**Computed minimum direct gap, volume per atom, effective electron mass and density of crystals of space group Cm**

Using VASP with PBEsol, I obtained minimum direct gap, volume per atom, effective electron mass and density for 10 crystals of space group Cm. These are listed in the table.

```
crystal	minimum direct gap (eV)	volume per atom (Å³)	electron mass (mₑ)	density (g/cm³)
Y2Sc2Al3N7	1.4	11.40	0.398	4.6
YAl3Ga2N6	2.6	11.86	0.248	4.6
Mg3Zn2HgO6	0.8	12.68	0.233	5.5
YAl3In2N6	1.6	13.09	0.210	5.1
TaVMoO8	1.5	13.25	1.117	5.2
In2SiSnO7	2.1	13.33	0.274	5.5
Ga5SbAs2P2	0.5	22.61	0.048	5.0
Ge5Te2Se2S	0.3	23.12	0.119	5.8
ZnCd2HgS4	0.3	23.46	0.098	5.5
Cd5PbTeSe5	1.2	30.07	0.327	5.9
```

For the 3 crystals that contain yttrium, the density averages 4.8 g/cm³. For all other crystals in the table it averages 5.5 g/cm³. On the whole, a higher density goes with a larger volume per atom in this table. This does not hold for Mg3Zn2HgO6 and Ga5SbAs2P2. Although Mg3Zn2HgO6 has the higher density (5.5 g/cm³ against 5.0 g/cm³), its volume per atom of 12.68 Å³ is smaller than that of Ga5SbAs2P2, 22.61 Å³. To get the density in g/cm³, I take the mean atomic mass in u, divide it by the volume per atom in Å³ and multiply by 1.6605.